### Table of band gaps for crystals of space group Pm that contain nitrogen

For 9 crystals of space group Pm that contain nitrogen, we worked out the band gaps. The method was r2SCAN, and the program was VASP 6.6.1. The table shows the values. The relaxation of the structures was done beforehand, with PBEsol. The column with the mean atomic mass needs no calculation. The formula is enough to find it.

```
crystal     band gap (eV)  mean atomic mass (u)
AlIn3N4             0.759                    53
Ta2NbPN2            0.000                    86
K2PNO6              3.597                    22
Sc2GaN3             2.908                    34
Al2InSbN4           0.450                    43
Hf3Ge3N8            1.873                    62
TiSiGeN4            2.228                    29
YSc3Al2N6           1.338                    30
Al2Ga2SbN3          0.000                    45
```

Crystals with a higher mean atomic mass mostly have a smaller band gap. This is a trend, not a strict rule. Hf3Ge3N8 and Al2InSbN4 go against this trend. The mean atomic mass of Hf3Ge3N8 is higher (62 u against 43 u). But its band gap is larger (1.873 eV against 0.450 eV). The 4 crystals that contain aluminium have a mean band gap of 0.637 eV. For the rest, the mean is 2.121 eV.